This table collects calculated elastic constant C13, Poisson's ratio and volume per atom for 9 crystals that contain tin, obtained with PET-OMat-S in UPET 0.3.1.

```
crystal     structure  C13 (GPa)  Poisson's ratio  volume per atom (Å³)
TiSn3S8          R-3m         17            0.224                 23.41
Mg2SnS3         P-3m1         40            0.245                 20.30
Sn4Te3Se       P4/mmm          6            0.278                 31.66
V3Mn3Sn2        P-6m2         61            0.286                 14.53
InPdSn2         P-3m1         39            0.392                 24.91
CuPd3Sn4        P-3m1         82            0.396                 20.37
AgAuSn2          P3m1         45            0.407                 24.02
InAgAu4Sn6       P3m1         48            0.417                 24.84
CuAgAuSn         P3m1         64            0.436                 20.25
```

In general, the Poisson's ratio is higher where the elastic constant C13 is higher. Compared with AgAuSn2, V3Mn3Sn2 goes against the tendency. Its elastic constant C13 is higher (61 GPa against 45 GPa), but its Poisson's ratio is lower (0.286 against 0.407).

Another exception concerns CuPd3Sn4 and InAgAu4Sn6. The elastic constant C13 of CuPd3Sn4 is higher (82 GPa against 48 GPa), but its Poisson's ratio is lower (0.396 against 0.417 for InAgAu4Sn6). For the 3 crystals that contain gold, the mean Poisson's ratio is 0.420, against 0.303 for the rest.